Computed shear modulus, bulk modulus and density of crystals that contain oxygen

UPET calculations at the PET-MAD-S 1.6 level provide the shear modulus, bulk modulus and density listed here for 15 crystals that contain oxygen.

| crystal | shear modulus (GPa) | bulk modulus (GPa) | density (g/cm³) |
|---|---|---|---|
| TiO2 (Fd-3m) | 15.06 | 89 | 1.8 |
| Mg3ZnO4 (P-43m) | 48.41 | 129 | 3.6 |
| MoTeO6 (Cmcm) | 128.15 | 208 | 4.9 |
| LiNiIO6 (P312) | 38.68 | 74 | 4.9 |
| Li2TiWO6 (P4/m) | 97.48 | 152 | 5.4 |
| AlGaSeO6 (P-42_1m) | 134.91 | 220 | 5.4 |
| Al2WSnO8 (Cm) | 71.42 | 173 | 5.7 |
| BaSrVGaO6 (F-43m) | 107.91 | 173 | 6.2 |
| MoGePbO6 (P312) | 40.22 | 104 | 6.5 |
| Ba2HfO4 (I4/mmm) | 65.04 | 116 | 7.4 |
| TiWO4 (Pmn2_1) | 114.69 | 231 | 7.6 |
| VAlPb2O6 (Amm2) | 57.02 | 110 | 8.3 |
| WMoO4 (P2_1/c) | 145.39 | 273 | 8.7 |
| HfCu2WO6 (R-3) | 72.17 | 215 | 8.7 |
| HfO2 (P4_2/mnm) | 108.66 | 223 | 9.3 |

- Of all entries, WMoO4 has the highest bulk modulus, at 273 GPa, and LiNiIO6 the lowest, at 74 GPa.
- Where the shear modulus is higher, the bulk modulus tends to be higher too.
- Against the tendency, MoTeO6 has a higher shear modulus than HfO2 (128.15 GPa against 108.66 GPa) and still a bulk modulus that is lower, 208 GPa against 223 GPa.
- Another such case involves AlGaSeO6 and TiWO4. Although the shear modulus of AlGaSeO6 (134.91 GPa) is higher than that of TiWO4 (114.69 GPa), the bulk modulus of AlGaSeO6 is lower, at 220 GPa compared with 231 GPa.